For 8 films that contain phosphorus, the band gap, surface energy and mean nearest-neighbour distance were calculated with PBEsol using Quantum ESPRESSO, and the results are collected in the table below.

| crystal | crystal structure | film | band gap (eV) | surface energy (J/m²) | mean nearest-neighbour distance (Å) |
|---|---|---|---|---|---|
| B4PN3(010) | Cm | 4.1 Å | 1.564 | 1.19 | 1.541 |
| SnP(110) | I4mm | 13.5 Å | 0.000 | 0.59 | 2.620 |
| Ga3As2P(100) | Imm2 | 7.9 Å | 0.972 | 0.73 | 2.370 |
| Al2GaAsP2(010) | Imm2 | 11.7 Å | 0.952 | 1.03 | 2.362 |
| Al3GaIn2As3P3(010) | Cm | 18.2 Å | 1.007 | 0.78 | 2.405 |
| NbP(110) | I4_1md | 5.9 Å | 0.000 | 2.49 | 2.451 |
| AlGa2In2P5(11-20) | R3m | 7.9 Å | 1.243 | 0.75 | 2.372 |
| NbP2(100) | C2/m | 11.6 Å | 0.000 | 2.44 | 2.405 |

For the crystals considered here, the band gap and the surface energy vary largely independently of each other.